Calculations with r2SCAN+D3(BJ) in the unnamed code provided the maximum gap near the Fermi level and maximum atomic spin moment of the 13 point defects in crystals that contain aluminium collected in the following table. Structural relaxation preceded these calculations and was performed with r2SCAN.

| crystal | crystal structure | defect | max. gap near the Fermi level (eV) | max. spin moment of an atom (μB) |
|---|---|---|---|---|
| TaNbAl2O8 | Pnc2 | Ta vacancy, cell of 47 atoms | 1.685 | 1.08 |
| AlGa2N3 | Imm2 | Ti-doped, cell of 30 atoms | 3.193 | 0.60 |
| Mg3AlGaO6 | R3m | Ga vacancy, cell of 43 atoms | 3.188 | 0.61 |
| Sc3Al2GaN6 | R3 | Sc vacancy, cell of 23 atoms | 1.477 | 0.60 |
| Al3BN4 | Cmc2_1 | B vacancy, cell of 31 atoms | 2.600 | 0.44 |
| Sc3AlIn2N6 | P31m | Sc vacancy, cell of 35 atoms | 0.666 | 0.57 |
| YScAlInO6 | R3 | Zn-doped, cell of 40 atoms | 3.676 | 0.14 |
| AlGa2InAs4 | P-4m2 | As vacancy (next to 2 Ga and 2 In), cell of 63 atoms | 0.563 | 0.08 |
| Al2InN3 | Cm | C-doped, cell of 36 atoms | 0.856 | 0.34 |
| Al3GaO6 | Cm | Ge-doped, cell of 40 atoms | 2.880 | 0.17 |
| AlGa7N8 | Cm | Si-doped, cell of 48 atoms | 1.052 | 0.17 |
| Sr2NbAlO6 | Fm-3m | Zn-doped, cell of 40 atoms | 3.160 | 0.18 |
| Mg2Al3GaO8 | R-3m | Al vacancy, cell of 27 atoms | 4.048 | 0.49 |

The values given here reveal no systematic dependence of the maximum atomic spin moment on the maximum gap near the Fermi level.